### Crystals that contain gallium compared by bulk modulus and Poisson's ratio

Using the unnamed code and PBEsol, the bulk modulus and Poisson's ratio were calculated for 13 crystals that contain gallium, as listed in the table below.

```
crystal       structure  bulk modulus (GPa)  Poisson's ratio
Ga3InO6              Cm                74.3           0.2176
Ti3GaN2        P6_3/mmc               195.6           0.2262
GaInTeS2             Cc                21.3           0.2315
Al2Ga4Sb3P3        P3m1                62.8           0.2606
AlGa4N5             R3m               191.0           0.2624
AlGaI6O18            P3                39.9           0.2694
Al7GaP8              Pm                86.7           0.2794
GaIn2AsP2            Cm                67.3           0.2803
AlGaIn4P6          P3m1                71.5           0.2878
LiGaSeS      I2_12_12_1                42.4           0.3005
GaAuSnS4            I-4                36.4           0.3124
Ga2InBi2P          P3m1                45.3           0.3203
GaCo          CsCl type               201.4           0.3346
```

Of all the crystals listed, GaCo comes out with the highest bulk modulus (201.4 GPa), while GaInTeS2 has the lowest (21.3 GPa). Sorting the crystals by Poisson's ratio does not bring any clear order into the bulk modulus. For the 3 crystals that contain sulfur, the mean bulk modulus is 33.4 GPa, while the other crystals average 103.6 GPa.